For 8 point defects in crystals that contain arsenic, the maximum shift of a host atom and defect formation energy were calculated with PBEsol in the unnamed code. The results are listed in the table below.

```
crystal,crystal structure,defect,max. shift of a host atom (Å),defect formation energy (eV)
Al5GaAs6,Pmm2,"Al vacancy (site 2 of 3), cell of 23 atoms",0.4,3.779
FeAs2,Pnnm,"As-on-Fe antisite, cell of 24 atoms",0.2,4.286
Al2GaAs2P,P3m1,"As-on-Al antisite (next to 3 As and 1 P), cell of 24 atoms",0.1,2.266
GaAs,Cmc2_1,"H interstitial, +1% biaxial strain in the (10-10) plane, cell of 33 atoms",0.5,1.570
GeSnAsP,Cm,"Ge vacancy, cell of 35 atoms",0.2,1.418
Ga2SbAs,P-4m2,"Li interstitial, +2.4% biaxial strain in the (001) plane, cell of 33 atoms",0.1,-0.400
InBiSbAs,R3m,"As-on-Bi antisite, cell of 28 atoms",0.3,0.017
TaNb7As2P6,Cm,"Nb vacancy (site 2 of 7), cell of 31 atoms",0.1,4.520
```

Here the maximum shift of a host atom and the defect formation energy do not vary together in any recognizable way. The Nb vacancy in TaNb7As2P6 has the highest defect formation energy in the table (4.520 eV). The lowest defect formation energy is found for the Li interstitial in Ga2SbAs (−0.400 eV).

The defects carry no charge, and the atoms added or removed are exchanged with the pure elements.